For 12 crystals that contain lithium, the density and volume per atom were computed with SevenNet-l3i5+D3(BJ) in SevenNet 0.13.0. The table shows them. Unlike the other columns, the mean atomic mass follows directly from the formula.

```
crystal            density (g/cm³)  volume per atom (Å³)  mean atomic mass (u)
LiAg3O2 (Ibam)               7.175                13.983                  60.4
LiTaO3 (Cmcm)                5.520                14.191                  47.2
Li3Bi (I4/mmm)               5.303                17.988                  57.4
KLiNbSbO6 (R3)               4.899                12.090                  35.7
LiNbO3 (R-3c)                4.506                10.897                  29.6
LiGaSe2 (Pna2_1)             4.251                22.913                  58.7
Li2NbOF5 (P3_1)              3.635                11.053                  24.2
LiAlSe2 (Pna2_1)             3.520                22.629                  48.0
RbLiMgF4 (P4/mmm)            3.017                15.152                  27.5
LiPO3 (R-3c)                 2.714                10.511                  17.2
LiMgN (P4_2/mmc)             2.502                10.011                  15.1
Na3LiC2O6 (P-6m2)            2.253                12.034                  16.3
```

In most cases, the crystal with the higher mean atomic mass also has the higher density. Compare LiGaSe2 with LiTaO3: mean atomic mass 58.7 u against 47.2 u, density 4.251 g/cm³ against 5.520 g/cm³. The mean atomic mass of LiGaSe2 is higher, and still its density is lower. The volume per atom is 22.913 Å³ for LiGaSe2 and 14.191 Å³ for LiTaO3. That difference explains why LiGaSe2 is the less dense crystal despite its heavier atoms, since density is mean atomic mass divided by volume per atom. The mean atomic mass of LiTaO3 is 47.2 u, that of LiAlSe2 48.0 u, almost equal. Their densities differ clearly, 5.520 g/cm³ against 3.520 g/cm³. The density is highest for LiAg3O2 (7.175 g/cm³) and lowest for Na3LiC2O6 (2.253 g/cm³).